The following net spin moments per atom of 16 crystals of two elements were calculated with FLEUR at the WC level. The crystal structures were relaxed beforehand with LDA. The formula alone fixes the mean atomic mass, so this column is not a computed result.

| crystal | net moment per atom (μB) | mean atomic mass (u) |
|---|---|---|
| FeNi (R-3m) | 1.4 | 57 |
| CoAg (WC type) | 0.8 | 83 |
| TmZn (CsCl type) | 0.6 | 117 |
| Fe3Co (R-3m) | 2.1 | 57 |
| Fe2Ni (I4/mmm) | 1.7 | 57 |
| Ni2Pt (I4/mmm) | 0.5 | 104 |
| CoCu (WC type) | 0.7 | 61 |
| Fe3Pt (R-3m) | 2.1 | 91 |
| PtRu7 (P4/mmm) | 0.0 | 113 |
| CoRh (Cmmm) | 1.1 | 81 |
| FeRh (Cmmm) | 1.6 | 79 |
| TiFe2 (P6_3/mmc) | 0.3 | 53 |
| Ni2Pt (Cmmm) | 0.5 | 104 |
| Fe7Pt (Im-3m) | 2.2 | 73 |
| Fe7Ni (C2/m) | 1.9 | 56 |
| GdRu2 (cubic Laves) | 2.2 | 120 |

The mean net spin moment per atom is 1.7 μB for the 8 crystals that contain iron and 0.8 μB for all others. Sorting by net spin moment per atom does not bring the mean atomic masses into any clear order.